**The mean nearest-neighbour distance, Debye temperature and elastic constant C44 of elemental crystals**

Listed below are 8 elemental crystals together with their mean nearest-neighbour distance, Debye temperature and elastic constant C44, as calculated in GPAW at the PBE level.

| crystal | mean nearest-neighbour distance (Å) | elastic Debye temperature (K) | C44 (GPa) |
|---|---|---|---|
| Si (diamond) | 2.371 | 628.8 | 74 |
| Si (R-3) | 2.369 | 620.2 | 61 |
| Fe (fcc) | 2.472 | 606.1 | 184 |
| Mg (fcc) | 3.191 | 342.6 | 24 |
| Cu (hcp) | 2.576 | 342.0 | 41 |
| Sc (fcc) | 3.265 | 311.4 | 31 |
| Sb (Pm-3m) | 3.108 | 198.1 | 10 |
| Pb (diamond) | 3.046 | 100.9 | 13 |

For the mean nearest-neighbour distance, the extremes are Sc (3.265 Å) and Si (R-3) (2.369 Å), the former being the largest and the latter the smallest. The elastic constant C44 and the mean nearest-neighbour distance tend to move in opposite directions: a higher elastic constant C44 mostly goes with a smaller mean nearest-neighbour distance. One case running against this is Fe, whose elastic constant C44 (184 GPa) exceeds that of Si (R-3) (61 GPa) while its mean nearest-neighbour distance (2.472 Å) is larger than that of Si (R-3) (2.369 Å).